Here are 7 films with (110) faces, each with its electron affinity, mean nearest-neighbour distance, minimum direct gap and ionisation energy as calculated using PBEsol in the unnamed code.

| crystal | crystal structure | film | electron affinity (eV) | mean nearest-neighbour distance (Å) | minimum direct gap (eV) | ionisation energy (eV) |
|---|---|---|---|---|---|---|
| Sr2MgSb2(110) | Cmc2_1 | 9.2 Å | 2.3 | 2.954 | 0.79 | 3.1 |
| ZnBeTe2(110) | I-42d | 10.3 Å | 3.6 | 2.448 | 2.06 | 5.2 |
| GaAlSb2(110) | I-42d | 13.0 Å | 4.1 | 2.644 | 0.97 | 4.7 |
| Ba4P2O(110) | Cmce | 6.5 Å | 1.7 | 2.721 | 0.86 | 2.5 |
| YTaO4(110) | C2/c | 9.5 Å | 1.5 | 1.956 | 3.87 | 5.3 |
| K2O(110) | antifluorite | 11.2 Å | 1.3 | 2.667 | 1.26 | 2.5 |
| AlP(110) | – | 12 Å, P at the surface | 4.6 | 2.343 | 1.60 | 5.7 |

For minimum direct gap, YTaO4(110) sits at the upper end of the table with 3.87 eV and Sr2MgSb2(110) at the lower end with 0.79 eV. On the whole, crystals with a larger minimum direct gap have a smaller mean nearest-neighbour distance, though the rule is not strict. One pair that breaks the pattern is ZnBeTe2(110) and AlP(110). Although ZnBeTe2(110) has a larger minimum direct gap (2.06 eV, compared with 1.60 eV for AlP(110)), its mean nearest-neighbour distance is larger (2.448 Å, compared with 2.343 Å).